Volume per atom, minimum optical phonon frequency and maximum zone-centre phonon frequency without LO shift of crystals that contain copper

For 10 crystals that contain copper, the volume per atom, minimum optical phonon frequency and maximum zone-centre phonon frequency without LO shift were calculated with PET-OMat-S in UPET. The results are listed in the table below.

| crystal | structure | volume per atom (Å³) | min. optical phonon at Γ (cm⁻¹) | max. phonon at Γ, no LO shift (cm⁻¹) |
|---|---|---|---|---|
| GaCu6Pt | P4/mmm | 12.72 | 96.69 | 225.2 |
| Al2NiCu | P4mm | 13.03 | 150.93 | 353.6 |
| Cu3Pd2 | R-3m | 13.39 | 59.84 | 245.6 |
| RbCrCuN2 | P-4m2 | 16.30 | 55.69 | 507.9 |
| CaCuAs | P6_3/mmc | 20.18 | 78.70 | 238.5 |
| V2MnCuS7 | C2 | 20.34 | 51.76 | 416.1 |
| InCuAu | half-Heusler | 20.78 | 99.52 | 141.7 |
| BaCu2S3 | Cmcm | 20.96 | 49.14 | 307.3 |
| InCuAgSn | Pm | 21.07 | 35.66 | 178.8 |
| CoCu2GeTe4 | I-42m | 26.66 | 48.90 | 215.8 |

As a rule, a higher minimum optical phonon frequency goes with a smaller volume per atom, though not in every case. Compare InCuAu (minimum optical phonon frequency 99.52 cm⁻¹, volume per atom 20.78 Å³) with Cu3Pd2 (minimum optical phonon frequency 59.84 cm⁻¹, volume per atom 13.39 Å³). The minimum optical phonon frequency is higher for InCuAu, but the volume per atom is larger, contrary to the tendency. Al2NiCu has the highest minimum optical phonon frequency in the table (150.93 cm⁻¹). The lowest minimum optical phonon frequency is found for InCuAgSn (35.66 cm⁻¹). Similar minimum optical phonon frequencies do not imply similar volumes per atom. BaCu2S3 has a minimum optical phonon frequency of 49.14 cm⁻¹ and CoCu2GeTe4 one of 48.90 cm⁻¹, yet their volumes per atom are 20.96 Å³ and 26.66 Å³.